## Table of density of states near the Fermi level, surface energy and work function: films that contain phosphorus

The density of states near the Fermi level, surface energy and work function of 6 films that contain phosphorus were computed with GPAW with local orbitals, using PBE, and are shown in the following table.

| crystal | crystal structure | film | DOS within 0.2 eV of the Fermi level (states/eV per atom) | surface energy (J/m²) | work function (eV) |
|---|---|---|---|---|---|
| ScP(001) | rock salt | 10.6 Å | 0.12 | 0.8 | 4.4 |
| TaPO(010) | P2_1/c | 11.4 Å | 0.30 | 1.2 | 4.6 |
| Ir2P(111) | antifluorite | 12.9 Å | 0.42 | 2.0 | 5.0 |
| InP(001) | rock salt | 5.5 Å | 0.66 | 0.4 | 5.0 |
| VP(10-10) | NiAs type | 8.1 Å | 0.83 | 1.6 | 4.8 |
| CoReP(010) | Pnma | 7.6 Å | 0.93 | 2.4 | 5.0 |

On the whole, a larger work function goes together with a higher density of states near the Fermi level in this table. The tendency does not hold for Ir2P(111) and VP(10-10). With 5.0 eV against 4.8 eV, Ir2P(111) has the larger work function, but with 0.42 states/eV per atom against 0.83 states/eV per atom, its density of states near the Fermi level is lower. No crystal in the table exceeds the density of states near the Fermi level of CoReP(010), which is 0.93 states/eV per atom, and none falls below that of ScP(001), which is 0.12 states/eV per atom.